# The surface energy and work function of films that contain lead

For 15 films that contain lead we have calculated the surface energy and work function with PBE, using Quantum ESPRESSO 7.5, and the results are collected in the following table.

| crystal | crystal structure | film | surface energy (J/m²) | work function (eV) |
|---|---|---|---|---|
| PdSn2Pb2(100) | P2/c | 6.0 Å | 0.214 | 3.94 |
| BaPb(010) | Cmcm | 19.4 Å | 0.234 | 2.07 |
| InPbTe2(11-20) | R-3m | 6.8 Å | 0.274 | 4.56 |
| SnPbBi2(11-20) | P3m1 | 10.1 Å | 0.290 | 4.03 |
| LaPb3(111) | Cu3Au type | 11.5 Å | 0.472 | 3.50 |
| Li2SnPb(110) | Heusler | 7.4 Å | 0.475 | 3.94 |
| Pb3Se2S(11-20) | P-3m1 | 6.5 Å | 0.507 | 4.32 |
| SiPb(11-20) | wurtzite | 6.6 Å | 0.559 | 4.81 |
| SiGe2Pb(11-20) | R3m | 8.5 Å | 0.568 | 4.54 |
| PbS(110) | rock salt | 6.4 Å | 0.576 | 4.27 |
| Si6SnPb(11-20) | R3m | 12.3 Å | 0.758 | 4.77 |
| SiPbC2(11-20) | R3m | 8.5 Å | 1.076 | 4.45 |
| Sn3PbO8(010) | Cmmm | 3.5 Å | 1.157 | 6.30 |
| Hf2SiPb(100) | Pmn2_1 | 7.9 Å | 1.214 | 3.82 |
| Zr2SiPb(100) | Pmn2_1 | 6.0 Å | 1.344 | 3.89 |

For these crystals, knowing the surface energy tells us little about the work function, since the two are not clearly related here. In the table, Sn3PbO8(010) has the largest work function and BaPb(010) the smallest, with values of 6.30 eV and 2.07 eV respectively.